# A table of crystals that contain nickel with their shear modulus, density and transverse speed of sound

In this exercise we look at 10 crystals that contain nickel. For each one, the shear modulus, density and transverse speed of sound were calculated with MACE-MPA-0, using MACE 0.3.16.

| crystal | structure | shear modulus (GPa) | density (g/cm³) | transverse speed of sound (km/s) |
|---|---|---|---|---|
| Fe5NiPt2 | Cmmm | 64.95 | 11.65 | 2.4 |
| NbNi6Mo | P-6m2 | 89.52 | 9.22 | 3.1 |
| Al3NiPtRu | P4mm | 76.40 | 9.01 | 2.9 |
| Ni3PbC | Pm-3m | 41.50 | 10.69 | 2.0 |
| CoNiSiGe | Pmn2_1 | 76.13 | 7.22 | 3.2 |
| MnFeNiPt | Cmmm | 71.92 | 11.55 | 2.5 |
| Co2NiCu2 | Immm | 72.33 | 8.89 | 2.9 |
| NiIrSiGe | Pmc2_1 | 68.66 | 10.36 | 2.6 |
| Ni3Pt | Cu3Au type | 92.86 | 12.62 | 2.7 |
| CoNi6IrSi8 | Pm | 75.84 | 6.96 | 3.3 |

In most rows, the density is lower when the transverse speed of sound is higher. This is a tendency rather than a strict rule. A departure from this is found for Ni3Pt and Ni3PbC. Although the transverse speed of sound of Ni3Pt is higher (2.7 km/s versus 2.0 km/s), its density is higher (12.62 g/cm³ versus 10.69 g/cm³). If we sort by transverse speed of sound, CoNi6IrSi8 comes out on top with 3.3 km/s and Ni3PbC ends up last with 2.0 km/s. Among the crystals, 3 contain cobalt. Their transverse speed of sound averages 3.1 km/s, and that of the other crystals averages 2.6 km/s.